Listed below are 18 films that contain nickel with their work function and density of states near the Fermi level, as computed with PBEsol in CP2K 2026.2. These calculations used structures relaxed in advance with r2SCAN.

| crystal | crystal structure | film | work function (eV) | DOS within 0.2 eV of the Fermi level (states/eV per atom) |
|---|---|---|---|---|
| NiSi(010) | Pmmn | 9.8 Å | 5.141 | 0.354 |
| CoNiSi4(100) | Pmmn | 7.5 Å | 5.087 | 0.443 |
| TaNiB2(001) | Pnma | 4.1 Å | 5.063 | 0.578 |
| Al2NiRh(110) | P4/mmm | 4.1 Å | 4.970 | 0.552 |
| Al3Ni2Ru(100) | Cmmm | 8.1 Å | 4.900 | 0.562 |
| NiPt3Si4(010) | P2_1/m | 3.5 Å | 4.839 | 0.390 |
| TiAl2CoNi2(010) | Amm2 | 8.1 Å | 4.732 | 0.776 |
| GaNiPdAs(100) | Pmn2_1 | 7.0 Å | 4.651 | 0.506 |
| NiRu(11-20) | R-3m | 9.1 Å | 4.627 | 1.782 |
| NiMo2(101) | I4/mcm | 3.7 Å | 4.625 | 1.284 |
| Hf2Ni3Si4(110) | Cmce | 9.6 Å | 4.624 | 0.428 |
| Ni2BiAs(11-20) | P-6m2 | 7.6 Å | 4.551 | 0.674 |
| NiPdGe2(010) | P2_1/m | 5.3 Å | 4.457 | 0.413 |
| NbAl5Ni2(100) | I4/mmm | 3.9 Å | 4.425 | 0.554 |
| YNi2B2C(100) | I4/mmm | 3.5 Å | 4.410 | 0.564 |
| NiPdSiGe(010) | Pmc2_1 | 11.8 Å | 4.294 | 0.478 |
| LuNi2B2C(100) | I4/mmm | 6.9 Å | 4.232 | 0.536 |
| Mg4Ni3(001) | C2/m | 5.3 Å | 4.202 | 0.834 |

The work function ranges from 4.202 eV for Mg4Ni3(001) to 5.141 eV for NiSi(010). Among the crystals listed, the density of states near the Fermi level gives no clear indication of the work function.